This table holds change in volume per atom, distance to the site's neighbours and maximum gap near the Fermi level for 8 point defects in crystals that contain zirconium. The calculations used PBE as implemented in the unnamed plane-wave code.

```
crystal	crystal structure	defect	change in volume (%)	mean distance to neighbours (Å)	max. gap near the Fermi level (eV)
ZrTi2Pb3O9	P4mm	Au-doped, cell of 30 atoms	2.657	2.1710	0.7
ZrCdSeC	P3m1	Ta-doped, cell of 36 atoms	-0.706	1.8839	0.7
Li2ZrTeO6	R3	Cu-doped, cell of 40 atoms	0.857	1.9810	0.9
Zr2TeSO2	P2_1	Br-doped, cell of 24 atoms	1.051	2.7574	1.5
ZrTi3O8	C222	S-doped, cell of 36 atoms	2.882	2.3913	2.0
Zr3HfO8	Pmm2	6.25% F	0.731	2.2379	3.4
ZrO2	P2_1/c	25% Ta	-2.275	2.1056	3.4
Zr4HfO10	I4/m	Y-doped, cell of 60 atoms	0.920	2.3161	3.4
```

The largest change in volume per atom is found for S-doped ZrTi3O8 (2.882 %), the smallest change in volume per atom for ZrO2 with 25% Ta (−2.275 %). In most cases, the crystal with the larger distance to the site's neighbours also has the larger change in volume per atom. Y-doped Zr4HfO10 and Au-doped ZrTi2Pb3O9 break the trend. With 2.3161 Å, the distance to the site's neighbours of Y-doped Zr4HfO10 is larger than the 2.1710 Å of Au-doped ZrTi2Pb3O9. The change in volume per atom of Y-doped Zr4HfO10 is smaller, though: 0.920 % against 2.657 %.